The table below lists minimum direct gap and electron affinity for 11 films that contain oxygen, calculated with revPBE+D3(BJ) in CP2K. Geometries come from an earlier relaxation with PBEsol.

| crystal | crystal structure | film | minimum direct gap (eV) | electron affinity (eV) |
|---|---|---|---|---|
| Al2O3(100) | C2/m | 5.7 Å | 4.41 | 2.6 |
| MgO(11-20) | wurtzite | 9.9 Å | 3.11 | 2.2 |
| MgSnO3(0001) | R-3 | 14.1 Å | 3.07 | 3.3 |
| SiO2(10-10) | P3_221 | 11.4 Å | 2.65 | 4.6 |
| GeTe2O6(010) | P2_1/c | 13.8 Å | 2.53 | 4.1 |
| Ga2O3(100) | C2/m | 6.0 Å | 2.38 | 4.7 |
| InGaZnO4(11-20) | R3m | 6.6 Å | 1.83 | 4.5 |
| In2O3(0001) | R-3c | 12.1 Å | 1.37 | 4.9 |
| K2HgO2(100) | I4/mmm | 7.8 Å | 1.24 | 1.4 |
| LaLuCO(11-20) | R3m | 7.1 Å | 0.75 | 1.7 |
| SiGeO4(100) | Pmn2_1 | 4.2 Å | 0.24 | 6.9 |

Knowing minimum direct gap gives no clear indication of electron affinity for these crystals. Values of minimum direct gap range from 0.24 eV for SiGeO4(100) to 4.41 eV for Al2O3(100).